Below you'll find distance to the site's neighbours and change in volume per atom for 7 mercury-doped crystals. These are calculated values. I used GPAW with PBEsol.

\begin{tabular}{lrrrr}
\hline
crystal & crystal structure & defect & mean distance to neighbours (Å) & change in volume (\%) \\
\hline
Li2AlInSe4 & I-4 & Hg-doped, cell of 32 atoms & 2.6381 & 1.152 \\
GaInCu2Se4 & I-4 & Hg-doped, cell of 32 atoms & 2.6303 & 1.127 \\
In2CuTe4 & I-4 & Hg-doped, cell of 35 atoms & 2.8007 & -0.560 \\
AlCuGeSe4 & I-4 & Hg-doped, cell of 35 atoms & 2.6288 & 0.663 \\
Ga2CdSe4 & I-4 & Hg-doped, cell of 35 atoms & 2.6477 & 0.017 \\
CdS & rock salt & Hg-doped, cell of 32 atoms & 2.7243 & 0.317 \\
AlGaAg2Se4 & I-4 & Hg-doped, cell of 32 atoms & 2.6286 & 1.301 \\
\hline
\end{tabular}

If you sort by distance to the site's neighbours, the change in volume per atom mostly drops as you go. A larger distance to the site's neighbours tends to mean a smaller change in volume per atom. Hg-doped Li2AlInSe4 and Hg-doped AlCuGeSe4 go against this. Hg-doped Li2AlInSe4 has the larger distance to the site's neighbours of the two (2.6381 Å against 2.6288 Å), but its change in volume per atom is larger: 1.152 % against 0.663 %. Hg-doped In2CuTe4 has the smallest change in volume per atom here, -0.560 %. At the other end is Hg-doped AlGaAg2Se4, with 1.301 %.